## Computed density, volume per atom, Young's modulus and heat capacity at 300 K across elemental crystals

Here we compare density, volume per atom, Young's modulus and heat capacity at 300 K for 10 elemental crystals. The values come from calculations with PBEsol, run in Quantum ESPRESSO.

| crystal | structure | density (g/cm³) | volume per atom (Å³) | Young's modulus (GPa) | isobaric heat capacity at 300 K (J/(K·mol of atoms)) |
|---|---|---|---|---|---|
| Si | I4_1/amd | 3.11 | 15.0 | 133.9 | 22.9 |
| Ge | P4_2/mnm | 4.65 | 25.9 | 86.0 | 23.3 |
| Ba | fcc | 3.91 | 58.3 | 12.2 | 26.2 |
| Li | bcc | 0.57 | 20.2 | 11.7 | 23.6 |
| Nb | Fd-3m | 8.46 | 18.2 | 135.2 | 24.4 |
| Si | diamond | 2.33 | 20.0 | 151.6 | 20.0 |
| C | diamond | 3.54 | 5.6 | 1138.7 | 6.3 |
| Au | P6_3/mmc | 19.28 | 17.0 | 78.4 | 25.7 |
| Cr | bcc | 7.75 | 11.1 | 344.7 | 22.5 |
| In | I4/mmm | 7.48 | 25.5 | 12.9 | 26.7 |

Compare the two ends. C shows the highest Young's modulus, 1138.7 GPa. Li shows the lowest Young's modulus, 11.7 GPa. Young's modulus and heat capacity at 300 K tend to move in opposite directions. Where the Young's modulus is higher, the heat capacity at 300 K is mostly lower. Nb goes against this. Its Young's modulus is higher than that of Ge, 135.2 GPa against 86.0 GPa. Yet its heat capacity at 300 K is higher: 24.4 J/(K·mol of atoms) against 23.3 J/(K·mol of atoms). Look also at Au and Li. With 78.4 GPa, Au has the higher Young's modulus of the two, while Li has 11.7 GPa. In heat capacity at 300 K, though, Au comes out higher, with 25.7 J/(K·mol of atoms) against 23.6 J/(K·mol of atoms) for Li.